PBEsol calculations in the unnamed code give the work function, mean nearest-neighbour distance and surface energy of the 13 films that contain aluminium listed here.

| crystal | crystal structure | film | work function (eV) | mean nearest-neighbour distance (Å) | surface energy (J/m²) |
|---|---|---|---|---|---|
| Al5Ni2Cu3(010) | Cm | 8.0 Å | 4.792 | 2.419 | 1.7 |
| Al2CuAg(11-20) | P-6m2 | 8.5 Å | 4.189 | 2.496 | 1.1 |
| V3Al2WC2(11-20) | P3m1 | 4.4 Å | 4.106 | 2.122 | 3.0 |
| Zn2Al7(10-10) | P-31m | 4.2 Å | 4.350 | 2.778 | 1.1 |
| Sr2AlO4(001) | I4/mmm | 6.2 Å | 4.184 | 2.094 | 0.6 |
| AlAgO2(10-10) | R-3m | 4.2 Å | 5.593 | 1.908 | 2.3 |
| AlNi(110) | CsCl type | 12.1 Å | 4.848 | 2.447 | 1.8 |
| AlCo(110) | CsCl type | 4.0 Å | 4.791 | 2.452 | 2.5 |
| MnAl2Si(10-10) | P6_3/mmc | 3.4 Å | 3.524 | 2.227 | 2.3 |
| Al4CuAu(110) | Cmme | 4.4 Å | 4.643 | 2.525 | 1.1 |
| AlWO4(001) | P2_1/c | 10.0 Å | 4.161 | 1.860 | 1.4 |
| Al3Ag(11-20) | P-6m2 | 4.3 Å | 4.422 | 2.651 | 1.1 |
| Ti4Al5Ag(110) | P4/mmm | 8.0 Å | 4.221 | 2.746 | 1.7 |

The work function ranges from 3.524 eV for MnAl2Si(10-10) to 5.593 eV for AlAgO2(10-10). Across this table, work function and mean nearest-neighbour distance are not clearly related.